**Crystals of three elements, calculated minimum direct gaps**

For 10 crystals of three elements, the minimum direct gaps were calculated with r2SCAN+D3(BJ), using GPAW. The values are given in the table below. Relaxation of the crystal structures had been carried out with PBEsol in advance. Unlike the other columns, the mean atomic mass was not calculated but derived from the formula.

```
crystal          structure  minimum direct gap (eV)  mean atomic mass (u)
HgCdTe2               P3m1                     0.34                 142.1
Ga5Sb4As               I-4                     0.58                  91.1
MgHgS2              P6_3mc                     1.24                  72.3
InAlN2                P3m1                     1.35                  42.5
ZnGeN2               I-42d                     2.08                  41.5
BaLiF3    cubic perovskite                     7.36                  40.3
Al3InP4              P-43m                     2.06                  40.0
Al2InN3              I-4m2                     2.23                  35.1
MgZnO2                 R3m                     2.21                  30.4
Si2SnO6               C222                     3.98                  30.1
```

A larger minimum direct gap tends to go with a lower mean atomic mass in this table. BaLiF3 and MgZnO2 run against this tendency. Although BaLiF3 has the larger minimum direct gap (7.36 eV, compared with 2.21 eV for MgZnO2), its mean atomic mass of 40.3 u is higher than the 30.4 u of MgZnO2.